Here we compare substitution energy and distance to the site's neighbours for 10 point defects in crystals that contain selenium. The values come from calculations with rVV10, run in the unnamed plane-wave code.

```
crystal     crystal structure                      defect  substitution energy (eV)  mean distance to neighbours (Å)
Nb2PdSe2S4               C2/m  Au-doped, cell of 45 atoms                     1.002                             2.48
Bi3Se4                   R-3m   P-doped, cell of 28 atoms                     0.524                             3.03
WMo2Te4Se2              P-6m2   P-doped, cell of 36 atoms                     0.316                             2.39
MoSe2                P6_3/mmc   Y-doped, cell of 24 atoms                     0.280                             2.75
PdSe2                    Pa-3  Bi-doped, cell of 24 atoms                    −0.141                             2.76
HgSe                   P3_221  Sn-doped, cell of 24 atoms                    −0.293                             2.94
Hf2TeSeS2                P3m1   I-doped, cell of 24 atoms                    −0.436                             2.98
VWTe2Se2                P-6m2   I-doped, cell of 24 atoms                    −0.451                             2.73
NbSe2                P6_3/mmc   S-doped, cell of 24 atoms                    −0.592                             2.48
NbWSeS3                    Cm  Br-doped, cell of 24 atoms                    −0.608                             2.67
```

Knowing the distance to the site's neighbours of a crystal here does not help predict its substitution energy. By distance to the site's neighbours, Y-doped MoSe2 and I-doped VWTe2Se2 are almost equal (2.75 Å and 2.73 Å). By substitution energy, they are not: 0.280 eV against −0.451 eV. Compare the two ends. Au-doped Nb2PdSe2S4 shows the highest substitution energy, 1.002 eV. Br-doped NbWSeS3 shows the lowest substitution energy, −0.608 eV. The defects are neutral. Their energies are for atoms exchanged with the pure elements.